For 14 crystals that contain mercury, the bulk modulus, Debye temperature and mean nearest-neighbour distance were calculated with Stillinger-Weber, using LAMMPS. The results are collected in the following table.

```
crystal               bulk modulus (GPa)  elastic Debye temperature (K)  mean nearest-neighbour distance (Å)
Cd3HgTe2SeS (Cm)                      48                          204.2                                2.629
Zn2CdHg5Se4S4 (Amm2)                  64                          218.6                                2.483
Hg4TeSe3 (Pmm2)                       49                          156.8                                2.655
ZnHg2TeS2 (Imm2)                      66                          209.4                                2.474
Hg4TeSe2S (P3m1)                      51                          159.3                                2.619
ZnHgSe2 (R3m)                         59                          204.3                                2.497
Hg3SeS2 (P3m1)                        62                          189.0                                2.550
ZnCd3HgS5 (Cm)                        65                          288.4                                2.457
ZnHgSeS (Pmm2)                        70                          235.0                                2.445
ZnCd2Hg3Te6 (Cm)                      44                          163.4                                2.735
Cd3Hg3Te5Se (P3m1)                    44                          167.8                                2.753
CdHg2Te2Se (P3m1)                     45                          162.1                                2.715
HgCdTe2 (Cm)                          42                          161.3                                2.799
ZnHg3SeS3 (Pm)                        69                          217.3                                2.461
```

The mean nearest-neighbour distance ranged from 2.445 Å for ZnHgSeS to 2.799 Å for HgCdTe2. Crystals with a higher bulk modulus tended to have a smaller mean nearest-neighbour distance. An exception was found in Hg4TeSe3 and Cd3HgTe2SeS. Although the bulk modulus was higher for Hg4TeSe3 (49 GPa) than for Cd3HgTe2SeS (48 GPa), the mean nearest-neighbour distance of Hg4TeSe3 was larger: 2.655 Å against 2.629 Å.